For 7 point defects in crystals that contain oxygen, maximum shift of a host atom, outward shift of the neighbours and defect formation energy were calculated with SevenNet-0 in SevenNet and are tabulated below.

| crystal | crystal structure | defect | max. shift of a host atom (Å) | mean outward shift of neighbours (Å) | defect formation energy (eV) |
|---|---|---|---|---|---|
| AlGaIn2O6 | P-6m2 | O vacancy (next to 1 Al), cell of 29 atoms | 0.25 | 0.3 | 4.504 |
| SrSnO3 | Imma | Sr-on-Sn antisite, cell of 30 atoms | 0.23 | 0.2 | 2.294 |
| Mg2ZnCdO4 | P3m1 | Cd vacancy, cell of 31 atoms | 0.30 | 0.1 | 4.117 |
| SiGe3O8 | C2/m | Ge-on-Si antisite, cell of 48 atoms | 0.09 | 0.1 | 2.850 |
| ZrHfO4 | P-4m2 | Hf-on-Zr antisite, +1% biaxial strain in the (001) plane, cell of 24 atoms | 0.03 | 0.0 | -0.620 |
| Mg4SiSnO8 | F-43m | Si-on-Mg antisite, cell of 28 atoms | 0.30 | 0.0 | 3.669 |
| YAuO2 | P6_3/mmc | O vacancy, −1.5% biaxial strain in the (0001) plane, cell of 31 atoms | 1.00 | -0.2 | 3.852 |

Among these crystals, the O vacancy in AlGaIn2O6 shows the highest defect formation energy and the Hf-on-Zr antisite in ZrHfO4 the lowest, with 4.504 eV and -0.620 eV. Crystals with a higher defect formation energy mostly have a larger maximum shift of a host atom as well. An exception is the O vacancy in AlGaIn2O6: its defect formation energy is higher than that of the O vacancy in YAuO2 (4.504 eV against 3.852 eV), yet its maximum shift of a host atom is smaller (0.25 Å against 1.00 Å).

Defect energies are for neutral defects, with atoms exchanged with the pure elements.